Below are calculated values of the band gaps for 10 crystals of space group P4_2/mnm. The method is HSE06, and the program is VASP. The crystal structures had been relaxed with r2SCAN before these calculations. The mean atomic mass is not a result of the calculations. It follows from the formula.

```
crystal,band gap (eV),mean atomic mass (u)
BeO,9.15,13
SiC,2.97,20
MgO,5.14,20
AlN,5.24,20
MgS,4.50,28
ZnO,2.50,41
GaP,1.88,50
AlAs,2.07,51
ZnSe,2.57,72
In3Os,0.84,134
```

The band gap of BeO is 9.15 eV, the largest in the table. The band gap of In3Os is 0.84 eV, the smallest. The band gap and the mean atomic mass tend to move in opposite directions. Where the band gap is larger, the mean atomic mass is mostly lower. Compare ZnSe with GaP. The band gap is larger for ZnSe (2.57 eV) than for GaP (1.88 eV). Still, the mean atomic mass of ZnSe is higher, at 72 u against 50 u. If only the 3 crystals that contain oxygen are counted, the mean band gap is 5.60 eV. The other crystals give a mean of 2.87 eV.